Covered here: 6 crystals of space group Pm, each with its density, refractive index at 193 nm, effective electron mass and effective hole mass as calculated by r2SCAN in VASP 6.6.1.

| crystal | density (g/cm³) | refractive index at 193 nm | electron mass (mₑ) | hole mass (mₑ) |
|---|---|---|---|---|
| Si5SnN8 | 3.897 | 2.52 | 0.53 | 1.218 |
| AlGa4In3P8 | 4.189 | 1.42 | 0.15 | 0.247 |
| Al3Ga5C6 | 4.971 | 2.45 | 0.25 | 0.452 |
| AlGa4In3As8 | 5.223 | 1.25 | 0.04 | 0.094 |
| MgZnGa2In2O8 | 5.953 | 2.08 | 0.25 | 1.848 |
| AlGa4In3N8 | 6.182 | 2.38 | 0.14 | 0.406 |

As a rule, though not always, the entries with a higher refractive index at 193 nm also show a larger effective electron mass. Consider AlGa4In3N8 and AlGa4In3P8. Although the refractive index at 193 nm of AlGa4In3N8 is higher (2.38 against 1.42), its effective electron mass is smaller: 0.14 mₑ against 0.15 mₑ.